Set: 15 crystals that contain gallium. Quantities: mean nearest-neighbour distance, density and minimum direct gap. Source: rev-vdW-DF2 calculations in VASP. The mean atomic mass is not a calculated result. It follows from the formula.

| crystal | structure | mean nearest-neighbour distance (Å) | density (g/cm³) | minimum direct gap (eV) | mean atomic mass (u) |
|---|---|---|---|---|---|
| Ga7InSe7S | P3m1 | 2.48 | 4.9 | 0.63 | 74.23 |
| Ga4TeSe2S | P3m1 | 2.48 | 4.8 | 0.26 | 74.56 |
| Ga2PI | R3m | 2.57 | 4.4 | 0.93 | 74.33 |
| NaGaSeS | R3m | 2.65 | 4.1 | 0.88 | 50.94 |
| Ga2InTeSe2 | Cm | 2.56 | 5.2 | 0.25 | 89.97 |
| GaB5As3N3 | P-6m2 | 1.83 | 3.9 | 0.27 | 32.55 |
| Ga2PCl | R3m | 2.47 | 3.4 | 1.68 | 51.47 |
| GaBN2 | C2/m | 1.55 | 3.9 | 2.38 | 27.14 |
| GaTe | C2/m | 2.57 | 5.4 | 0.67 | 98.66 |
| Ga2Cd2O5 | P-3m1 | 2.13 | 6.9 | 0.86 | 49.36 |
| GaInO2 | Pna2_1 | 1.98 | 5.6 | 1.44 | 54.14 |
| SrGaSiH | P3m1 | 2.11 | 4.2 | 1.10 | 46.61 |
| GaIn3S4 | P3m1 | 2.50 | 4.4 | 0.65 | 67.80 |
| GaI | C2/m | 2.90 | 4.8 | 1.22 | 98.31 |
| ZnGa2S4 | I-42m | 2.31 | 3.8 | 1.87 | 47.58 |

Of all entries, GaI shows the largest mean nearest-neighbour distance, 2.90 Å. At the other end is GaBN2, with 1.55 Å. A higher mean atomic mass usually goes with a larger mean nearest-neighbour distance in this table. Ga4TeSe2S goes against this. Its mean atomic mass is higher than that of NaGaSeS (74.56 u against 50.94 u). Yet its mean nearest-neighbour distance is smaller (2.48 Å against 2.65 Å). One more exception concerns GaInO2 and ZnGa2S4. The mean atomic mass is 54.14 u for GaInO2 and 47.58 u for ZnGa2S4, so it is higher for GaInO2. The mean nearest-neighbour distance is 1.98 Å for GaInO2 and 2.31 Å for ZnGa2S4. So GaInO2 has the smaller mean nearest-neighbour distance here as well.